## Computed volume per atom, minimum direct gap and density for a set of crystals of three elements

We calculated the volume per atom, minimum direct gap and density of 11 crystals of three elements with AM05+U, using VASP 6.6.1, and the results are collected in the following table.

| crystal | structure | volume per atom (Å³) | minimum direct gap (eV) | density (g/cm³) |
|---|---|---|---|---|
| Cd5Te3Se2 | I-4m2 | 32.1 | 0.506 | 5.7 |
| Zn2CdTe3 | P3m1 | 29.9 | 1.058 | 5.8 |
| Li3NbS4 | P-43m | 28.5 | 3.052 | 1.8 |
| BaSr3O4 | Pm-3m | 18.1 | 2.424 | 5.3 |
| Ni2AsBr | P-4m2 | 17.6 | 0.254 | 6.4 |
| TiSi2O6 | C2 | 15.4 | 4.400 | 2.4 |
| ZnGeO3 | Amm2 | 14.2 | 1.738 | 4.3 |
| WMoO6 | P4/mmm | 13.7 | 0.353 | 5.7 |
| SrTiO3 | I4/mcm | 12.0 | 2.285 | 5.1 |
| Mg2ZnO3 | P-3m1 | 9.3 | 3.727 | 4.8 |
| MgZnO2 | P4/mmm | 9.2 | 3.263 | 5.5 |

The minimum direct gap ranges from 0.254 eV for Ni2AsBr to 4.400 eV for TiSi2O6. As a rule, though not without exceptions, crystals whose density is higher have a smaller minimum direct gap. An exception is MgZnO2: its density (5.5 g/cm³) is higher than that of ZnGeO3 (4.3 g/cm³), yet its minimum direct gap (3.263 eV) is larger than that of ZnGeO3 (1.738 eV). The mean minimum direct gap is 2.599 eV for the 7 crystals that contain oxygen and 1.218 eV for the rest of the set.